We ran r2SCAN in the unnamed plane-wave code on 6 crystals of space group I-4 that contain sulfur. What came out is the lattice parameter a, Debye temperature and longitudinal speed of sound you see in the table. Everything is calculated except the mean atomic mass. That one you read off the formula.

| crystal | a (Å) | mean atomic mass (u) | elastic Debye temperature (K) | longitudinal speed of sound (km/s) |
|---|---|---|---|---|
| BeSO4 | 4.49 | 18 | 551 | 5.835 |
| Ga2CdS4 | 5.60 | 54 | 283 | 4.343 |
| InPS4 | 5.75 | 46 | 235 | 3.614 |
| GaInAg2S4 | 5.82 | 66 | 225 | 4.262 |
| ZnAg2SnS4 | 5.82 | 66 | 223 | 4.206 |
| AuPS4 | 6.58 | 59 | 204 | 3.195 |

For the longitudinal speed of sound, the two ends are BeSO4 at 5.835 km/s and AuPS4 at 3.195 km/s. Now compare the Debye temperature with the longitudinal speed of sound. A higher Debye temperature mostly comes with a higher longitudinal speed of sound. But look at InPS4 and GaInAg2S4. InPS4 has the higher Debye temperature, 235 K against 225 K. Yet its longitudinal speed of sound is lower: 3.614 km/s against 4.262 km/s.